Calculated maximum atomic spin moment and volume per atom of crystals that contain oxygen

Below are 6 crystals that contain oxygen with their maximum atomic spin moment and volume per atom, as calculated in the unnamed code with HSE06. The mean atomic mass is simply derived from the formula, so it does not depend on the calculations.

```
crystal           max. spin moment of an atom (μB)  volume per atom (Å³)  mean atomic mass (u)
MoO2 (P4_2/mnm)                              1.354                 11.28                 42.65
Mn3CuO4 (Fmmm)                               3.139                 11.32                 36.54
La2MnCdO6 (R-3)                              2.756                 12.86                 54.12
Sr4MnCuO6 (C2/m)                             3.290                 15.03                 47.08
Ba2LaRuO6 (P-1)                              1.887                 15.52                 61.06
Gd2SbO2 (I4/mmm)                             6.930                 20.32                 93.65
```

In terms of volume per atom, MoO2 sits at the low end with 11.28 Å³ and Gd2SbO2 at the high end with 20.32 Å³. On the whole, the volume per atom and the mean atomic mass go up together: a larger volume per atom tends to come with a higher mean atomic mass. Mn3CuO4 and MoO2 go the other way. Although the volume per atom of Mn3CuO4 (11.32 Å³) is larger than that of MoO2 (11.28 Å³), the mean atomic mass of Mn3CuO4 (36.54 u) is lower than that of MoO2 (42.65 u).